Calculated formation energy and band gap of crystals of space group P3m1

For 18 crystals of space group P3m1, the table gives formation energy and band gap as calculated with PBE+D3(BJ) in ABINIT. The mean atomic mass is not a result of the calculations but follows directly from the formula.

```
crystal     mean atomic mass (u)  formation energy (eV/atom)  band gap (eV)
CdPbI4                    137.87                     -0.9092          1.909
Al3Ga5Se8                  66.33                     -0.6028          0.980
GeSnSeS3                   61.08                     -0.3478          0.000
Bi5SbTe5Se                156.97                     -0.2051          0.000
Zn2PI                      72.16                     -0.3476          0.838
Al2SeS                     41.25                     -0.7841          1.179
SnSeS                      76.58                     -0.4423          0.742
Ga3InSe2S2                 68.26                     -0.5962          0.938
Ge2SeS3                    53.40                     -0.2964          0.000
Ga4Se3S                    68.48                     -0.5936          0.891
Al4TeSeS2                  47.33                     -0.6441          0.461
Mg2PI                      51.62                     -0.6895          1.242
Mg4I7Br                    88.79                     -1.4306          3.494
Hg2PI                     139.76                     -0.1011          0.000
Ga2TeSe                    86.50                     -0.4079          0.324
CuI                        95.22                     -0.2854          1.536
Zn2PCl                     49.30                     -0.4332          0.000
Al3Ga5S8                   42.88                     -0.8152          1.202
```

Taking the 6 crystals that contain iodine as one group, their mean band gap is 1.503 eV, against 0.560 eV for the rest. Crystals with a higher formation energy mostly have a smaller band gap, though not without exceptions. Compare CuI with Al4TeSeS2: CuI has the higher formation energy, -0.2854 eV/atom against -0.6441 eV/atom, and still its band gap (1.536 eV) is larger than that of Al4TeSeS2 (0.461 eV).

Band gaps calculated with PBE+D3(BJ) are usually smaller than measured ones.